For this exercise I calculated the band gap and volume per atom of 6 crystals of space group R3m that contain phosphorus with WC, running GPAW 26.7.0, and collected the results in the table below. Only the mean atomic mass is not a calculated result here. The formula determines it.

| crystal | band gap (eV) | volume per atom (Å³) | mean atomic mass (u) |
|---|---|---|---|
| Ga3InSbP3 | 0.3 | 23.59 | 67.3 |
| GaInP2 | 0.6 | 22.90 | 61.6 |
| Ga2AsP | 0.8 | 21.77 | 61.3 |
| Al2AsP | 1.3 | 21.68 | 40.0 |
| SrPH | 0.6 | 20.04 | 39.9 |
| AlGaPN | 0.0 | 15.34 | 35.4 |

Of all entries, Ga3InSbP3 has the largest volume per atom, at 23.59 Å³, and AlGaPN the smallest, at 15.34 Å³. Every crystal holds the same position in the mean atomic mass ranking as in the volume per atom ranking.

Keep in mind that WC usually gives band gaps that are smaller than measured.